**Computed maximum atomic spin moments across crystals that contain gadolinium**

For 9 crystals that contain gadolinium, the maximum atomic spin moments were calculated in the unnamed plane-wave code at the r2SCAN level and are listed below. All geometries come from an earlier relaxation with PBE. The mean atomic mass is not a calculated result. It follows directly from the formula.

```
crystal    structure  max. spin moment of an atom (μB)  mean atomic mass (u)
GdVO4       I4_1/amd                              6.89                 45.36
LaGd3O6           Pm                              6.85                 70.67
GdYP2           R-3m                              7.01                 77.03
GdTaP2Cl2       R-3m                              6.98                 78.51
GdYAs2          R-3m                              7.02                 99.00
GdYSb2          R-3m                              7.06                122.42
GdTlTeSe         R3m                              7.00                142.05
GdAgHgPt       F-43m                              7.09                165.20
GdYBi2          R-3m                              7.08                166.03
```

- Of all entries, GdAgHgPt has the largest maximum atomic spin moment at 7.09 μB, while LaGd3O6 has the smallest at 6.85 μB.
- By and large, maximum atomic spin moment increases along with mean atomic mass across these crystals.
- Compare GdTlTeSe with GdYAs2. The mean atomic mass of GdTlTeSe is higher (142.05 u against 99.00 u), yet its maximum atomic spin moment (7.00 μB) is smaller than that of GdYAs2 (7.02 μB).
- Averaged over the 4 crystals that contain yttrium, the maximum atomic spin moment is 7.04 μB, against 6.96 μB for the rest.
- Each step in GdYP2 7.01 μB, GdYAs2 7.02 μB, GdYSb2 7.06 μB, GdYBi2 7.08 μB swaps one element for a heavier member of the same group, and each step raises the maximum atomic spin moment.